Values of band gaps for crystals that contain lithium

This table lists the band gaps of 8 crystals that contain lithium, calculated with PBE+D3(BJ) in VASP. The structures used here come from an earlier relaxation with PBEsol. The mean atomic mass isn't a calculated result. It follows directly from the formula.

| crystal | band gap (eV) | mean atomic mass (u) |
|---|---|---|
| LiAuAsCl (Pmmn) | 0.0 | 78.6 |
| LiGaGe (P6_3mc) | 0.0 | 49.8 |
| Li2Ga4CuAgS8 (Amm2) | 1.2 | 45.0 |
| Li2AlGa2As (P3m1) | 0.0 | 42.5 |
| LiZn (CsCl type) | 0.0 | 36.2 |
| LiCuS2 (Pnnm) | 0.4 | 33.7 |
| LiC (Immm) | 3.2 | 9.5 |
| LiH2N (Fddd) | 3.4 | 5.7 |

Crystals with a higher mean atomic mass tend to have a smaller band gap. Compare Li2Ga4CuAgS8 with LiZn. Although the mean atomic mass of Li2Ga4CuAgS8 is higher (45.0 u against 36.2 u), its band gap is larger, at 1.2 eV against 0.0 eV.

As usual with PBE+D3(BJ), the calculated band gaps are likely smaller than measured ones.